## Crystals that contain nickel: elastic constant C44 and maximum zone-centre phonon frequency without LO shift

Values of elastic constant C44 and maximum zone-centre phonon frequency without LO shift for 10 crystals that contain nickel follow. They were calculated with PET-OMat-S in UPET.

```
crystal            C44 (GPa)  max. phonon at Γ, no LO shift (cm⁻¹)
NiAgRh2 (I4/mmm)          84                                   232
Ni3Ag (Fm-3m)             88                                   233
NiRh5 (P-6m2)             54                                   252
Mn2Ni3Pd3 (P4mm)          99                                   254
Co9Ni2Pt (P4/mmm)        140                                   255
Mn3CoNiPd (P4mm)          95                                   269
Co2NiRu (P3m1)            88                                   278
FeNi2 (I4/mmm)           121                                   281
FeNi2Pt (R-3m)            67                                   292
AlNiCu (P3m1)             55                                   337
```

No clear link between elastic constant C44 and maximum zone-centre phonon frequency without LO shift appears in these data. The highest maximum zone-centre phonon frequency without LO shift belongs to AlNiCu, at 337 cm⁻¹. The lowest maximum zone-centre phonon frequency without LO shift belongs to NiAgRh2, at 232 cm⁻¹.